Crystals of three elements and their calculated formation energy, elastic constant C12 and shear modulus

The table lists the formation energy, elastic constant C12 and shear modulus of 15 crystals of three elements. All values were calculated with SevenNet-l3i5+D3(BJ) in SevenNet.

| crystal | structure | formation energy (eV/atom) | C12 (GPa) | shear modulus (GPa) |
|---|---|---|---|---|
| CsRbF2 | P4/mmm | -2.6835 | 36 | 9.2 |
| AgGaS2 | I-42d | -0.5762 | 64 | 14.1 |
| Sn4SeS7 | P3m1 | -0.5126 | 40 | 17.6 |
| ZnI2O6 | P3 | -0.7308 | 46 | 20.3 |
| Zr2SeS3 | P3m1 | -1.5441 | 34 | 21.4 |
| Ca4PdS6 | R-3c | -1.6498 | 46 | 24.5 |
| WSnS4 | P-6m2 | -0.5333 | 74 | 27.4 |
| ZnSnO3 | R3m | -1.4550 | 155 | 35.1 |
| YAlN2 | P3m1 | -1.3156 | 88 | 40.6 |
| LuScF6 | P-3m1 | -4.0565 | 63 | 46.7 |
| ScIn3O6 | R3 | -2.1248 | 144 | 62.4 |
| ZrGeO4 | I4_1/amd | -2.5593 | 76 | 80.3 |
| LuAl3O6 | R-3 | -3.1688 | 162 | 96.8 |
| YAl3O6 | R3 | -3.1642 | 155 | 99.8 |
| Al3InO6 | R3 | -2.6867 | 162 | 110.9 |

- The table shows a tendency. The shear modulus mostly grows with the elastic constant C12.
- ZnSnO3 and ZrGeO4 form an exception. ZnSnO3 has the higher elastic constant C12 of the two, with 155 GPa against 76 GPa. Its shear modulus, however, is lower, with 35.1 GPa against 80.3 GPa.
- The 7 crystals that contain oxygen have a mean elastic constant C12 of 129 GPa. The remaining crystals have a mean of 56 GPa.